This table gives mean nearest-neighbour distance and surface energy for 18 films that contain oxygen. The values are not measured. They were calculated with SevenNet-0, using SevenNet 0.13.0.

| crystal | crystal structure | film | mean nearest-neighbour distance (Å) | surface energy (J/m²) |
|---|---|---|---|---|
| Al2O3(100) | C2/m | 5.8 Å | 1.80 | 0.6 |
| LaSO(110) | Cmce | 10.9 Å | 2.23 | 0.7 |
| Li2ZrO3(010) | C2/c | 4.5 Å | 2.00 | 2.4 |
| TiCoO3(0001) | R-3 | 14.0 Å | 1.91 | 0.6 |
| MgSiO3(001) | C2/c | 5.0 Å | 1.71 | 1.0 |
| Na4IrO4(001) | I4/m | 9.5 Å | 2.10 | 0.4 |
| Si2P2O(010) | Cmc2_1 | 12.7 Å | 1.90 | 0.5 |
| Mg4ZnO5(010) | Immm | 4.2 Å | 2.13 | 0.9 |
| Ba2YNbO6(110) | Fm-3m | 12.0 Å | 2.18 | 1.1 |
| Zn2SiO4(110) | I-42d | 12.4 Å | 1.73 | 0.8 |
| BaGeO3(001) | P2_12_12_1 | 12.8 Å | 1.94 | 0.4 |
| Ga2O3(100) | C2/m | 18.2 Å | 1.89 | 0.5 |
| SrCO3(001) | Pnma | 12.7 Å | 1.55 | 0.6 |
| PtRhO4(010) | Cmmm | 6.4 Å | 1.96 | 0.8 |
| MoSO(110) | half-Heusler | 5.9 Å | 2.15 | 0.2 |
| HfSnO4(100) | C2/m | 10.5 Å | 2.06 | 1.2 |
| Ca4Bi2O(100) | I4/mmm | 4.7 Å | 2.65 | 0.5 |
| HfO2(001) | rutile | 14.6 Å | 2.03 | 1.8 |

Knowing the surface energy of a crystal in this table does not tell us much about its mean nearest-neighbour distance. The highest surface energy in the table belongs to Li2ZrO3(010) (2.4 J/m²), and the lowest to MoSO(110) (0.2 J/m²).